Calculated minimum direct gap, volume per atom and minimum optical phonon frequency of crystals of two elements

The table that follows reports the minimum direct gap, volume per atom and minimum optical phonon frequency of 6 crystals of two elements, each calculated with r2SCAN in the unnamed code.

| crystal | minimum direct gap (eV) | volume per atom (Å³) | min. optical phonon at Γ (cm⁻¹) |
|---|---|---|---|
| MgF2 (fluorite) | 8.029 | 9.9 | 256.7 |
| FeP2 (Pnnm) | 0.908 | 12.6 | 223.4 |
| Y2O3 (R3m) | 3.615 | 15.2 | 107.2 |
| Ga2S3 (R-3) | 1.164 | 18.7 | 75.9 |
| V2O5 (Pmmn) | 2.466 | 12.7 | 66.0 |
| InSe (Pnnm) | 1.673 | 27.7 | 36.3 |

In general, the minimum optical phonon frequency is lower where the volume per atom is larger, although the trend is not strict. The trend does not hold for Y2O3 and V2O5. Although the volume per atom of Y2O3, 15.2 Å³, is larger than that of V2O5, 12.7 Å³, its minimum optical phonon frequency is higher, at 107.2 cm⁻¹ against 66.0 cm⁻¹. Of all the entries, InSe reaches the largest volume per atom, 27.7 Å³, whereas MgF2 shows the smallest, 9.9 Å³.